## Table of gap between filled and empty levels, outward shift of the neighbours, maximum shift of a host atom and defect formation energy for tellurium vacancies

Here are gap between filled and empty levels, outward shift of the neighbours, maximum shift of a host atom and defect formation energy for 8 tellurium vacancies. The calculations used rVV10 and were carried out in the unnamed code.

```
crystal        crystal structure                                                defect  gap between filled and empty levels (eV)  mean outward shift of neighbours (Å)  max. shift of a host atom (Å)  defect formation energy (eV)
ThTe2I2                     C2/m            Te vacancy (site 2 of 2), cell of 29 atoms                                     0.658                                 -1.35                            1.3                           0.6
WMo3Te7Se                   P3m1            Te vacancy (site 7 of 7), cell of 35 atoms                                     0.343                                 -0.26                            0.3                           2.4
W4Te7Se                     P3m1            Te vacancy (site 6 of 7), cell of 35 atoms                                     0.373                                 -0.26                            0.3                           2.5
Ge2SnSb6Te9S3                 Cm            Te vacancy (site 6 of 6), cell of 41 atoms                                     0.000                                 -0.22                            0.4                           1.7
GeSb2Te2Se2                  R3m            Te vacancy (3-fold site), cell of 27 atoms                                     0.205                                 -0.10                            0.2                           1.4
Mo4Te5Se3                     Cm            Te vacancy (site 3 of 5), cell of 23 atoms                                     0.124                                 -0.09                            0.1                           2.6
GeBi2Te4                     R3m  Te vacancy (next to 3 Bi and 3 Ge), cell of 27 atoms                                     0.195                                 -0.09                            0.2                           1.7
Mo2Te3Se                    P3m1            Te vacancy (site 2 of 3), cell of 23 atoms                                     0.000                                 -0.05                            0.1                           2.6
```

Where the outward shift of the neighbours is larger, the maximum shift of a host atom is usually smaller. The Te vacancy in Ge2SnSb6Te9S3 and the Te vacancy in WMo3Te7Se are one exception to this. The outward shift of the neighbours of the Te vacancy in Ge2SnSb6Te9S3 is larger (-0.22 Å against -0.26 Å). Its maximum shift of a host atom is larger (0.4 Å against 0.3 Å). For the 5 crystals that contain selenium, the maximum shift of a host atom averages 0.2 Å. For all others it averages 0.6 Å. Only neutral defects are included. The reservoir for exchanged atoms is the pure elements.